**Calculated maximum gap near the Fermi level and defect formation energy for lithium interstitials**

Calculations with PBEsol in VASP 6.6.1 gave the maximum gap near the Fermi level and defect formation energy of the 13 lithium interstitials listed here.

```
crystal,crystal structure,defect,max. gap near the Fermi level (eV),defect formation energy (eV)
Si,P6_3/mmc,"Li interstitial, cell of 49 atoms",0.3,0.15
Ga3In2N5,R3m,"Li interstitial, cell of 31 atoms",0.3,0.36
SiGe,zinc blende,"Li interstitial, cell of 55 atoms",0.5,0.12
AlGaS3,C2/m,"Li interstitial, cell of 31 atoms",0.9,-1.05
LiO,P6_3/mmc,"Li interstitial, cell of 33 atoms",0.9,2.50
GaAlP2,R3m,"Li interstitial, cell of 33 atoms",1.3,0.32
Al7Te10,R32,"Li interstitial, cell of 35 atoms",1.5,-0.67
Al3InP4,P-43m,"Li interstitial, cell of 33 atoms",1.6,0.29
SnSiO4,P2,"Li interstitial, cell of 37 atoms",1.9,-2.41
K2S,antifluorite,"Li interstitial, cell of 25 atoms",2.1,1.21
GeS2,I-42d,"Li interstitial, cell of 31 atoms",2.2,-0.75
Li8PbO6,R-3,"Li interstitial, cell of 31 atoms",2.4,-0.11
ScAlBi2O6,R3,"Li interstitial, cell of 41 atoms",2.7,1.24
```

Comparing maximum gap near the Fermi level with defect formation energy for these crystals gave no clear tendency in either direction. The mean defect formation energy was −0.71 eV for the 3 crystals that contain silicon, and 0.33 eV for the rest. Of all entries, the defect formation energy of the Li interstitial in LiO was highest (2.50 eV), and that of the Li interstitial in SnSiO4 was lowest (−2.41 eV).

Only neutral defects were considered, with energies for atoms exchanged with the pure elements.